## Calculated band gap, electron affinity and ionisation energy of films that contain phosphorus

The table collects HSE06@PBE results from GPAW for the band gap, electron affinity and ionisation energy of 15 films that contain phosphorus. We use crystal structures that were previously relaxed with PBE.

| crystal | crystal structure | film | band gap (eV) | electron affinity (eV) | ionisation energy (eV) |
|---|---|---|---|---|---|
| AlGa2SbP2(010) | – | 12 Å, Sb at the surface | 0.75 | 3.854 | 4.600 |
| LiP5(100) | Pna2_1 | 10.5 Å | 1.31 | 3.573 | 4.880 |
| AlGa3As2P2(010) | Cm | 9.9 Å | 1.55 | 4.052 | 5.602 |
| GaIn5P6(10-10) | P31m | 18.7 Å | 1.60 | 3.912 | 5.513 |
| ZnSiP2(110) | I-42d | 17.2 Å | 1.62 | 4.401 | 6.025 |
| MgSnP2(110) | I-42d | 8.4 Å | 1.80 | 4.101 | 5.903 |
| Al3Ga2As3P2(100) | Imm2 | 8.0 Å | 1.88 | 3.890 | 5.773 |
| Ga2InAsP2(100) | Imm2 | 8.1 Å | 1.93 | 3.592 | 5.524 |
| Ga2AsP(100) | – | 8 Å, As at the surface | 2.20 | 3.530 | 5.735 |
| Ga3InP4(11-20) | P3m1 | 7.9 Å | 2.39 | 3.512 | 5.897 |
| AlP(10-10) | wurtzite | 13.5 Å | 2.52 | 3.628 | 6.148 |
| Al2SbP(11-20) | R3m | 4.1 Å | 2.53 | 3.382 | 5.915 |
| Al3GaAs3P(010) | Cm | 4.0 Å | 2.61 | 3.440 | 6.054 |
| Al5As2P3(100) | Imm2 | 4.0 Å | 2.91 | 3.443 | 6.350 |
| LiPN2(110) | I-42d | 8.1 Å | 4.38 | 2.660 | 7.038 |

The band gap mostly decreases as the electron affinity increases: a larger electron affinity usually comes with a smaller band gap. ZnSiP2(110) departs from this trend: its electron affinity is larger than that of AlGa2SbP2(010) (4.401 eV against 3.854 eV), yet its band gap is larger (1.62 eV against 0.75 eV). The comparison of MgSnP2(110) with LiP5(100) yields another exception. Here MgSnP2(110) shows the larger electron affinity, 4.101 eV against 3.573 eV, and nonetheless its band gap is larger, 1.80 eV against 1.31 eV. The largest electron affinity belongs to ZnSiP2(110), with 4.401 eV. At the other end, the electron affinity of LiPN2(110) is smallest, with 2.660 eV.